We calculated formation energy and transverse speed of sound for 6 crystals that contain nitrogen with r2SCAN in VASP, and the results are collected in the table below.

```
crystal          formation energy (eV/atom)  transverse speed of sound (km/s)
In4PN3 (P-43m)                        -0.05                             2.696
ScIn5N6 (P31m)                        -0.42                             2.917
TiMoN2 (P4/mmm)                       -1.08                             4.149
TiGa3N4 (Pm-3m)                       -0.52                             4.216
Ga3BN4 (P-43m)                        -0.64                             5.019
AlB2PN2 (P3m1)                        -0.73                             6.624
```

Of all the crystals listed, In4PN3 has the highest formation energy (-0.05 eV/atom) and TiMoN2 the lowest (-1.08 eV/atom). Sorting by transverse speed of sound mostly sorts by formation energy in reverse: crystals with a higher transverse speed of sound generally show a lower formation energy. The trend breaks for Ga3BN4 and TiMoN2. With 5.019 km/s against 4.149 km/s, the transverse speed of sound of Ga3BN4 is higher, while its formation energy of -0.64 eV/atom is higher than the -1.08 eV/atom of TiMoN2. Although TiMoN2 and TiGa3N4 nearly match in transverse speed of sound, at 4.149 km/s and 4.216 km/s, they are well apart in formation energy, at -1.08 eV/atom and -0.52 eV/atom.